For 16 sheets that contain indium, the band gap and mean nearest-neighbour distance were computed at the PBE level with GPAW 26.7.0. The results are collected in the table.

```
crystal,band gap (eV),mean nearest-neighbour distance (Å)
InAsS4,0.000,2.4571
CuInS2,1.117,2.5137
La2In2Se3SO2,0.000,2.5273
GaIn2Se2S,1.517,2.5369
Ga3InTe2SeS,1.188,2.5375
GaIn2Se3,1.413,2.5989
GaInTeS,1.512,2.6182
AlGaIn2Te2Se2,0.469,2.6381
AlInTe2S,0.000,2.7220
GaInTe3,0.163,2.7420
In2GeTe2S2,0.000,2.7452
In6Te5S,1.399,2.7595
InAuTe2,0.000,2.7713
In2GeTe4,0.000,2.9230
InBiTe3,0.000,3.0091
In8I5Cl3,1.784,3.0708
```

Although In2GeTe2S2 and In6Te5S have almost equal mean nearest-neighbour distances, 2.7452 Å and 2.7595 Å, their band gaps are clearly different, at 0.000 eV and 1.399 eV. No clear relation between the mean nearest-neighbour distance and the band gap is apparent in this table.